Below are 8 films with (11-20) faces with their ionisation energy and band gap. The values come from calculations with PBEsol, run in Quantum ESPRESSO.

| crystal | crystal structure | film | ionisation energy (eV) | band gap (eV) |
|---|---|---|---|---|
| Si2GeSnC2(11-20) | P3m1 | 5.2 Å | 4.56 | 0.000 |
| TiSiGeC(11-20) | P3m1 | 5.4 Å | 4.69 | 0.501 |
| GaInAsP(11-20) | – | 8 Å, As at the surface | 5.23 | 1.413 |
| MgCdTeS(11-20) | P3m1 | 8.6 Å | 5.84 | 1.872 |
| MgZnHgTe3(11-20) | P3m1 | 4.5 Å | 5.48 | 2.030 |
| Zn2Cd2TeS3(11-20) | – | 8 Å, Te at the surface | 5.82 | 2.141 |
| Li2In2S3O(11-20) | – | 8 Å, O at the surface | 5.81 | 2.404 |
| YAlO3(11-20) | R-3c | 5.3 Å | 6.39 | 4.056 |

The band gap and the ionisation energy tend to go together. A larger band gap usually comes with a higher ionisation energy. This does not hold for Li2In2S3O(11-20) and MgCdTeS(11-20). Li2In2S3O(11-20) has the larger band gap of the two, 2.404 eV against 1.872 eV. Its ionisation energy of 5.81 eV is lower than the 5.84 eV of MgCdTeS(11-20). YAlO3(11-20) has the largest band gap in the table, 4.056 eV. Si2GeSnC2(11-20) has the smallest band gap, 0.000 eV.